Calculated quantities: change in volume per atom and distance to the site's neighbours. Set: 17 point defects in crystals that contain antimony. Method: HSE06. Program: unnamed code.

| crystal | crystal structure | defect | change in volume (%) | mean distance to neighbours (Å) |
|---|---|---|---|---|
| Cu3SbS4 | I-42m | Ti-doped, cell of 32 atoms | −1.49 | 2.28 |
| ZrHfSbAs | P6_3mc | Ta-doped, cell of 32 atoms | −0.83 | 2.76 |
| BaZnSnSb2 | Cmc2_1 | S-doped, cell of 30 atoms | −0.82 | 3.19 |
| GaCdSbSe | R3m | 14.3% Ag | −0.67 | 2.68 |
| InSb | Cmcm | Se-doped, cell of 24 atoms | −0.23 | 3.00 |
| Ca3Ag3SbAs2 | P-62m | Au-doped, cell of 54 atoms | −0.15 | 3.18 |
| Ga7SbAs3P3 | Imm2 | Fe-doped, cell of 28 atoms | 0.09 | 2.43 |
| MgTiNi2Sb2 | I-42d | 6.25% Te | 0.10 | 2.83 |
| Zn2Sn2Sb3As | C2 | Pb-doped, cell of 32 atoms | 0.20 | 2.84 |
| Ti2SbP | P6_3/mmc | 25% Cd | 0.94 | 3.02 |
| Cd2Sn2Sb3P | C2 | 8.33% Bi | 1.70 | 2.97 |
| GaIn4SbP4 | R3m | Se-doped, cell of 30 atoms | 1.90 | 2.70 |
| GaIn3Sb4 | I-42m | Pb-doped, cell of 32 atoms | 2.56 | 2.95 |
| BaSrCa2Sb2O | I4mm | S-doped, cell of 35 atoms | 2.96 | 2.71 |
| GaSb | zinc blende | Te-doped, cell of 32 atoms | 3.23 | 2.99 |
| CuSbS2 | Pnma | 6.25% I | 4.19 | 2.64 |
| Zn2BiSbO6 | R-3 | Se-doped, cell of 30 atoms | 8.43 | 2.61 |

The largest value of change in volume per atom is found for Se-doped Zn2BiSbO6, the smallest for Ti-doped Cu3SbS4. The two values are 8.43 % and −1.49 %. The values of distance to the site's neighbours and change in volume per atom in the table are not related in a clear way. CuSbS2 with 6.25% I and Se-doped Zn2BiSbO6 have nearly the same distance to the site's neighbours (2.64 Å and 2.61 Å) but clearly different changes in volume per atom (4.19 % and 8.43 %).